Computed values of lattice parameter a and elastic constant C44: crystals of the Cu3Au type

Listed below are 14 crystals of the Cu3Au type with their lattice parameter a and elastic constant C44, as obtained from PBEsol calculations in GPAW.

| crystal | a (Å) | C44 (GPa) |
|---|---|---|
| CoPd3 | 3.81 | 114 |
| Zn3Sn | 4.11 | 4 |
| YSn3 | 4.64 | 33 |
| ScPd3 | 3.95 | 97 |
| Al3Cu | 3.90 | 30 |
| CaCd3 | 4.55 | 28 |
| Ti3Zn | 3.96 | 69 |
| NbIr3 | 3.88 | 271 |
| Pd3Pb | 4.04 | 69 |
| Ti3Au | 4.02 | 30 |
| InCu3 | 3.80 | 69 |
| CaSn3 | 4.69 | 30 |
| Ni3Pt | 3.60 | 142 |
| NbCo3 | 3.59 | 185 |

Crystals with a larger lattice parameter a tend to have a lower elastic constant C44. An exception is Pd3Pb: its lattice parameter a is larger than that of Al3Cu (4.04 Å against 3.90 Å), but its elastic constant C44 is higher (69 GPa against 30 GPa). For Al3Cu and NbIr3, the lattice parameter a is 3.90 Å and 3.88 Å respectively, nearly the same, whereas the elastic constant C44 is 30 GPa and 271 GPa.